Using UPET 0.3.1 at the PET-MAD-S 1.6 level, we obtain the Young's modulus, volume per atom and bulk modulus of 10 crystals of three elements, listed in the table. We compute the mean atomic mass from the formula rather than from the simulations.

```
crystal   structure  Young's modulus (GPa)  volume per atom (Å³)  mean atomic mass (u)  bulk modulus (GPa)
Sr3CaMg8       P3m1                  41.29                31.266                    41                  25
Ga2TeSe2     I4_1md                  45.16                28.982                    85                  26
Ba2SiGe3       Imm2                  62.45                27.405                    87                  42
InAuSn3          Cc                  44.81                25.189                   134                  55
GaCuSe2       P-4m2                  74.78                21.845                    73                  65
LiHfGe       I4/mmm                 145.40                17.246                    86                  82
TaNbGa6        C2/m                 178.93                15.571                    87                 113
Nb6SnPb        Pm-3                 152.35                18.987                   110                 139
LiMgC12      P6/mmm                 228.33                 8.559                    13                 141
HfRhSi        P-62m                 252.97                15.528                   103                 181
```

- The bulk modulus spans from 25 GPa for Sr3CaMg8 to 181 GPa for HfRhSi.
- Sorting by bulk modulus, we find that the volume per atom mostly falls as the bulk modulus rises.
- Nb6SnPb departs from this tendency. Its bulk modulus is higher than that of LiHfGe (139 GPa against 82 GPa), but its volume per atom is larger (18.987 Å³ against 17.246 Å³).
- The bulk modulus barely separates Nb6SnPb (139 GPa) from LiMgC12 (141 GPa), while the volume per atom does: 18.987 Å³ against 8.559 Å³.